Here are 12 crystals that contain lead with their effective electron mass and volume per atom. Every value comes from an r2SCAN calculation in the unnamed code.

```
crystal,electron mass (mₑ),volume per atom (Å³)
ZrAl2PbO6 (R32),1.34,10.464
TiSnPb2O6 (Fm-3m),0.30,12.853
ZrTi2Pb3O9 (P4/mmm),0.79,12.972
TiSnPb2O6 (R3m),1.02,13.062
Hf2SnPbO6 (Amm2),0.36,14.307
TaPb2BiO6 (I4/m),0.41,14.975
In2Pb3O6 (I4/mmm),0.49,16.026
HfTiPb2N4 (Pmc2_1),0.51,16.987
LaNbPb2O6 (Pmm2),0.41,17.515
ZnPb2Se2S (I-4m2),0.53,31.755
ZnPbTeSe (R3m),0.44,33.876
Cs3SrPb2Cl9 (P-3m1),0.52,36.607
```

The effective electron mass spans from TiSnPb2O6 (Fm-3m), at 0.30 mₑ, to ZrAl2PbO6, at 1.34 mₑ. Plot effective electron mass against volume per atom for this set and you get a scatter without an obvious trend.